Calculated with PET-OMat-S+D3(BJ) in UPET 0.3.1, the density and volume per atom of 10 crystals with the wurtzite structure are listed here. Mean atomic masses come from the formulas, not from the calculations.

| crystal | density (g/cm³) | volume per atom (Å³) | mean atomic mass (u) |
|---|---|---|---|
| MgS | 2.10 | 22.23 | 28 |
| MgSe | 3.31 | 25.87 | 52 |
| CdS | 4.76 | 25.22 | 72 |
| MgTe | 3.82 | 33.04 | 76 |
| CdSe | 5.53 | 28.73 | 96 |
| GaSb | 5.51 | 28.83 | 96 |
| HgS | 7.44 | 25.98 | 116 |
| CdTe | 5.74 | 34.71 | 120 |
| HgSe | 7.85 | 29.56 | 140 |
| HgTe | 7.75 | 35.18 | 164 |

Broadly, mean atomic mass rises with volume per atom. MgTe and HgS go against this tendency. The volume per atom of MgTe is 33.04 Å³ and that of HgS is 25.98 Å³, but the mean atomic mass of MgTe, 76 u, is lower than that of HgS, 116 u. The largest volume per atom is that of HgTe, at 35.18 Å³, and the smallest is that of MgS, at 22.23 Å³.